Listed below are the band gap, ionisation energy and electron affinity of 9 films that contain germanium, as calculated using PBE and the SIESTA code. Prior to these calculations, the geometries were relaxed with PBEsol.

| crystal | crystal structure | film | band gap (eV) | ionisation energy (eV) | electron affinity (eV) |
|---|---|---|---|---|---|
| Si2GeSn(11-20) | R3m | 4.1 Å, H-capped | 2.1 | 4.9 | 2.9 |
| SiGe(110) | zinc blende | 15.7 Å, H-capped | 0.9 | 4.4 | 3.5 |
| Si3GeSn2(100) | Imm2 | 8.2 Å, H-capped | 0.9 | 4.5 | 3.5 |
| ZrGeO4(001) | I4_1/a | 5.3 Å | 3.6 | 7.2 | 3.6 |
| GeSn(11-20) | P3m1 | 8.6 Å, H-capped | 0.7 | 4.5 | 3.7 |
| ZnGeN2(100) | Pna2_1 | 8.2 Å | 1.3 | 5.3 | 4.0 |
| Si3Ge2C(100) | Imm2 | 3.6 Å | 0.8 | 4.9 | 4.1 |
| SiGeO4(110) | I4_1md | 8.6 Å | 2.8 | 8.4 | 5.5 |
| GeSnO4(010) | P2_1/c | 9.8 Å | 1.1 | 7.5 | 6.4 |

Of all entries, ZrGeO4(001) shows the largest band gap, 3.6 eV, and GeSn(11-20) the smallest, 0.7 eV. The ionisation energy tends to be higher where the band gap is larger, although the trend is not strict. An exception is Si2GeSn(11-20): its band gap (2.1 eV) is larger than that of GeSnO4(010) (1.1 eV), yet its ionisation energy (4.9 eV) is lower than that of GeSnO4(010) (7.5 eV). Separating the 3 crystals that contain oxygen from the others gives mean values of the band gap of 2.5 eV and 1.1 eV, respectively.